Calculated volume per atom, density and formation energy of crystals of three elements

We calculated the volume per atom, density and formation energy of 18 crystals of three elements with PBEsol in GPAW and give the results in the table. Mean atomic masses are given for comparison. They follow from the formula and are not an output of the calculations.

\begin{tabular}{lrrrrr}
\hline
crystal & structure & volume per atom (Å³) & density (g/cm³) & formation energy (eV/atom) & mean atomic mass (u) \\
\hline
MgSiO3 & C2/c & 10.9 & 3.1 & -2.8269 & 20.1 \\
Y2AlP3 & P-6m2 & 20.4 & 4.0 & -1.0282 & 49.6 \\
Si5Ge5C2 & Pm & 17.7 & 4.1 & 0.3714 & 44.0 \\
MgZnSe2 & P3m1 & 24.3 & 4.2 & -0.9214 & 61.9 \\
ZrSiO4 & I4\_1/amd & 10.9 & 4.6 & -3.1997 & 30.6 \\
HfTiS4 & Cmmm & 20.6 & 4.8 & -1.3490 & 59.1 \\
Nb2Cd3P4 & P-43m & 21.5 & 5.6 & -0.0286 & 71.9 \\
TiNiSi & Pnma & 12.8 & 5.8 & -0.9084 & 44.9 \\
MgAgSb & half-Heusler & 22.5 & 6.2 & -0.2583 & 84.6 \\
ZnCo5O8 & F-43m & 9.3 & 6.3 & -1.1491 & 34.9 \\
Ge2PbSe3 & Immm & 23.8 & 6.9 & -0.3090 & 98.2 \\
Al4Ni5Cu3 & P3m1 & 11.6 & 7.1 & -0.4073 & 49.3 \\
PdPtSi2 & Pmc2\_1 & 14.8 & 10.0 & -0.6641 & 89.4 \\
NiAuGe2 & Pmn2\_1 & 16.4 & 10.2 & -0.0956 & 100.2 \\
NiIrGe2 & Pmc2\_1 & 14.3 & 11.5 & -0.3706 & 99.0 \\
In2Cd3Pt3 & Pmm2 & 17.8 & 13.4 & -0.2148 & 144.0 \\
Ta6Si2Ge & P-62m & 16.3 & 13.7 & -0.3772 & 134.9 \\
ZnCdPt2 & P4/mmm & 15.3 & 15.5 & -0.4622 & 142.0 \\
\hline
\end{tabular}

The density ranges from 3.1 g/cm³ for MgSiO3 up to 15.5 g/cm³ for ZnCdPt2. On the whole, the mean atomic mass rises with the density: where the density is higher, the mean atomic mass tends to be higher too. This does not hold for ZnCo5O8 against MgZnSe2. With 6.3 g/cm³ its density is higher than the 4.2 g/cm³ of MgZnSe2, but its mean atomic mass is lower: 34.9 u compared with 61.9 u. Why is MgZnSe2 less dense than ZnCo5O8 when its atoms are heavier? Its volume per atom is 24.3 Å³, compared with 9.3 Å³ for ZnCo5O8. Since density is mean atomic mass over volume per atom, this difference in volume decides the matter. Al4Ni5Cu3 and Nb2Cd3P4 likewise do not follow the pattern. Al4Ni5Cu3 has a higher density than Nb2Cd3P4 (7.1 g/cm³ and 5.6 g/cm³), while its mean atomic mass is lower, at 49.3 u for Al4Ni5Cu3 and 71.9 u for Nb2Cd3P4. Nb2Cd3P4 has the heavier atoms but still the lower density. This follows from the larger volume per atom in Nb2Cd3P4: 21.5 Å³, against 11.6 Å³ in Al4Ni5Cu3. Density is mean atomic mass over volume per atom, and the volume difference outweighs the mass difference. MgAgSb and ZnCo5O8 have nearly the same density, 6.2 g/cm³ and 6.3 g/cm³, yet their mean atomic masses clearly differ: 84.6 u and 34.9 u. Averaged over the 3 crystals that contain platinum, the density is 13.0 g/cm³. Over the rest it is 6.5 g/cm³.